Change in volume per atom, distance to the site's neighbours and substitution energy of point defects in crystals that contain tellurium

What we had here were 8 point defects in crystals that contain tellurium, and for each of them we calculated the change in volume per atom, distance to the site's neighbours and substitution energy with SevenNet-0+D3(BJ), using SevenNet.

```
crystal      crystal structure                      defect  change in volume (%)  mean distance to neighbours (Å)  substitution energy (eV)
In4TeSe2S                 P3m1  Al-doped, cell of 32 atoms                 -1.25                             2.52                      -0.3
Bi2TeSe                   P3m1  Cl-doped, cell of 36 atoms                 -0.34                             3.23                      -0.9
ZrSiTe                  P4/nmm  Se-doped, cell of 48 atoms                 -0.88                             2.75                      -0.8
BiTe                     P-3m1  Br-doped, cell of 36 atoms                  0.29                             3.13                      -0.7
MnBi2Te2Se2                 Cm  As-doped, cell of 28 atoms                 -0.47                             2.85                       0.9
SbTe                     P-3m1  Sn-doped, cell of 48 atoms                  0.00                             3.11                      -0.3
GaIn3Te2Se2               P3m1   P-doped, cell of 32 atoms                 -1.18                             2.43                       1.0
WMoTeS3                   P3m1  Bi-doped, cell of 36 atoms                  3.23                             2.90                       2.7
```

Looking down the distance to the site's neighbours column, Cl-doped Bi2TeSe came out on top with 3.23 Å, while P-doped GaIn3Te2Se2 was at the other end with 2.43 Å. On the whole, distance to the site's neighbours and change in volume per atom moved together here. Where the distance to the site's neighbours was larger, the change in volume per atom was mostly larger.

An exception we marked was Cl-doped Bi2TeSe. Its distance to the site's neighbours of 3.23 Å was larger than the 2.90 Å of Bi-doped WMoTeS3, but its change in volume per atom of -0.34 % came out smaller than the 3.23 % of Bi-doped WMoTeS3. Among the 3 crystals that contain bismuth, the average distance to the site's neighbours was 3.07 Å, against 2.74 Å among all the others.

Each defect was neutral, and its energy counted atoms as exchanged with the pure elements.